### Calculated mean nearest-neighbour distance and density for crystals that contain oxygen

Below are the mean nearest-neighbour distance and density of 9 crystals that contain oxygen. The calculations used CHGNet 0.3.0 as implemented in the chgnet package.

| crystal | structure | mean nearest-neighbour distance (Å) | density (g/cm³) |
|---|---|---|---|
| MgV2O6 | C2/m | 1.7646 | 3.0 |
| LiMgVO4 | Cmcm | 1.8227 | 3.1 |
| TaVO5 | I4mm | 1.8273 | 4.2 |
| Ta2NbVO10 | Pm | 1.8533 | 5.7 |
| NbAlO4 | P-42_1m | 1.8991 | 4.6 |
| VSn11O24 | Pmm2 | 2.0156 | 6.6 |
| Sc2O3 | R-3c | 2.0776 | 3.8 |
| Mg2Co3GeO6 | P3m1 | 2.1467 | 5.3 |
| Ba3PbO | Pm-3m | 3.0056 | 6.2 |

Compared pair by pair, the crystal whose mean nearest-neighbour distance is larger usually has the higher density too. The tendency does not hold for Sc2O3 and Ta2NbVO10. Although Sc2O3 has a larger mean nearest-neighbour distance (2.0776 Å against 1.8533 Å), its density of 3.8 g/cm³ is lower than the 5.7 g/cm³ of Ta2NbVO10. Similar mean nearest-neighbour distances do not guarantee similar densities: LiMgVO4 has 1.8227 Å and 3.1 g/cm³, Ta2NbVO10 has 1.8533 Å and 5.7 g/cm³. Of all entries, Ba3PbO has the largest mean nearest-neighbour distance (3.0056 Å) and MgV2O6 the smallest mean nearest-neighbour distance (1.7646 Å).